### Maximum shift of a host atom and density of states near the Fermi level of point defects in crystals that contain silicon

Here we look at 10 point defects in crystals that contain silicon. For each one, the maximum shift of a host atom and density of states near the Fermi level were calculated with LDA, using VASP 6.6.1.

```
crystal	crystal structure	defect	max. shift of a host atom (Å)	DOS within 0.4 eV of the Fermi level (states/eV per atom)
WSi2	I4/mmm	Si-on-W antisite, cell of 27 atoms	0.046	0.2
NiPtSi2	P4mm	Ni-on-Pt antisite, cell of 32 atoms	0.074	0.3
TaSiC2	P3m1	Ta vacancy (site 2 of 3), cell of 35 atoms	0.089	0.3
CoNiSi4	R-3m	Co vacancy, cell of 23 atoms	0.116	0.2
Co3NiSi8	I4/mmm	Ni interstitial, cell of 25 atoms	0.121	0.2
CoSi2	fluorite	Si-on-Co antisite, cell of 24 atoms	0.144	0.2
Hf2Si	I4/mcm	Hf vacancy, cell of 23 atoms	0.156	0.7
Hf3Si3P8	Imm2	P interstitial, cell of 29 atoms	0.218	0.4
Si7Ge6C	Cm	Si vacancy (site 5 of 7), cell of 27 atoms	0.565	0.2
NbPt2Si3	Pmc2_1	Nb interstitial, cell of 25 atoms	1.464	0.2
```

Sorting the table by density of states near the Fermi level does not put the maximum shift of a host atom into any recognisable order.